The table lists the formation energy, band gap and volume per atom of 18 crystals of space group P2_1/c, calculated with PBEsol in Quantum ESPRESSO.

| crystal | formation energy (eV/atom) | band gap (eV) | volume per atom (Å³) |
|---|---|---|---|
| AgBO2 | -1.4705 | 1.043 | 11.339 |
| MgPdTe4 | -0.3643 | 0.000 | 26.410 |
| FeAsS | -0.5940 | 0.822 | 13.886 |
| Sr2TaBiO6 | -2.5082 | 0.000 | 14.646 |
| CaMgO4 | -1.8716 | 3.463 | 11.051 |
| Bi2O3 | -1.2259 | 2.095 | 16.229 |
| KAuCl4 | -0.9752 | 1.338 | 27.806 |
| CoCuTe4 | -0.1211 | 0.000 | 21.579 |
| WMoO4 | -1.9875 | 0.000 | 10.887 |
| Ba2TaBiO6 | -2.4878 | 0.000 | 15.426 |
| YTaO4 | -3.2830 | 2.782 | 12.974 |
| HfWO4 | -2.6042 | 0.000 | 11.805 |
| SnSiO4 | -2.1866 | 2.082 | 9.836 |
| NbAlO4 | -2.6847 | 1.686 | 9.411 |
| WMoO6 | -2.0421 | 0.338 | 13.142 |
| CsInTe3 | -0.5267 | 1.020 | 40.183 |
| HfTaO4 | -3.0647 | 0.000 | 11.979 |
| TiMnS4 | -0.7633 | 0.000 | 15.565 |

A clear trend of the volume per atom with the band gap is not found for these crystals. Separating the 3 crystals that contain tungsten from the others gives mean band gaps of 0.113 eV and 1.089 eV, respectively.